Crystals of space group Pm-3m, calculated band gaps

We calculated band gaps for 14 crystals of space group Pm-3m with HSE06@PBE, using GPAW 26.7.0. The table gives the results. Structural relaxation preceded these calculations and was done with PBEsol. Unlike the other columns, the mean atomic mass comes from the formula alone.

| crystal | mean atomic mass (u) | band gap (eV) |
|---|---|---|
| RbNa3Br4 | 59.26 | 4.9 |
| Ca3BiCl3 | 62.22 | 2.7 |
| Ca3PN | 33.04 | 1.9 |
| Mg3ZnS4 | 33.32 | 1.1 |
| Li4ICl3 | 32.63 | 6.5 |
| Li3OF | 11.16 | 6.6 |
| Na3LiBr4 | 49.44 | 5.4 |
| Mg3ZnO4 | 25.29 | 4.2 |
| BaPb3Te4 | 158.67 | 1.3 |
| CaMg3O4 | 22.12 | 5.4 |
| NaLi3F4 | 14.98 | 10.1 |
| Ba4SO3 | 78.67 | 3.2 |
| KAg3Br4 | 85.29 | 2.1 |
| Li3BrO | 23.34 | 6.0 |

Where the band gap is larger, the mean atomic mass is mostly lower. Against this tendency, Ba4SO3 has a larger band gap than Mg3ZnS4 (3.2 eV against 1.1 eV) and still a higher mean atomic mass (78.67 u against 33.32 u). Likewise, RbNa3Br4 combines a larger band gap than Ca3PN (4.9 eV versus 1.9 eV) with a higher mean atomic mass (59.26 u versus 33.04 u). Separating the 5 crystals that contain lithium gives a mean band gap of 6.9 eV for them and 3.0 eV for the rest. The band gap ranges from 1.1 eV for Mg3ZnS4 to 10.1 eV for NaLi3F4.